## Calculated surface energy and density of states near the Fermi level of films that contain indium

For 15 films that contain indium, the surface energy and density of states near the Fermi level given below were calculated with PBEsol using FLEUR.

```
crystal         crystal structure    film  surface energy (J/m²)  DOS within 0.2 eV of the Fermi level (states/eV per atom)
InN(110)                rock salt  21.4 Å                   1.68                                                       0.09
InP(110)                rock salt   7.7 Å                   0.68                                                       0.33
InAuSn(0001)                 R-3m  22.9 Å                   0.50                                                       0.40
In6Sn(110)                   C2/m   9.7 Å                   0.45                                                       0.42
InAu3(100)                   Pmmn   9.4 Å                   0.86                                                       0.42
In2Cd(001)                   C2/m  22.8 Å                   0.41                                                       0.44
LiInAgPd(110)               F-43m   9.0 Å                   1.09                                                       0.45
InSb(100)                   I-4m2  14.5 Å                   0.43                                                       0.46
LuInCu2(110)              Heusler   9.1 Å                   1.44                                                       0.50
NbInNi2(110)               P4/mmm   8.9 Å                   1.44                                                       0.59
Li3In2(10-11)                R-3m   3.9 Å                   0.79                                                       0.69
LaInCu2(110)              Heusler   9.6 Å                   1.09                                                       0.71
In2WMoAs2(100)               C2/m   9.3 Å                   0.50                                                       0.74
In3Ni2(10-10)               P-3m1   3.8 Å                   1.41                                                       0.89
Sc2In(10-10)             P6_3/mmc   8.6 Å                   1.42                                                       0.98
```

Of the crystals listed, InN(110) has the highest surface energy (1.68 J/m²) and In2Cd(001) the lowest surface energy (0.41 J/m²). The table shows no clear relation between surface energy and density of states near the Fermi level. The surface energy of LuInCu2(110) (1.44 J/m²) is close to that of Sc2In(10-10) (1.42 J/m²), while the density of states near the Fermi level is 0.50 states/eV per atom and 0.98 states/eV per atom respectively.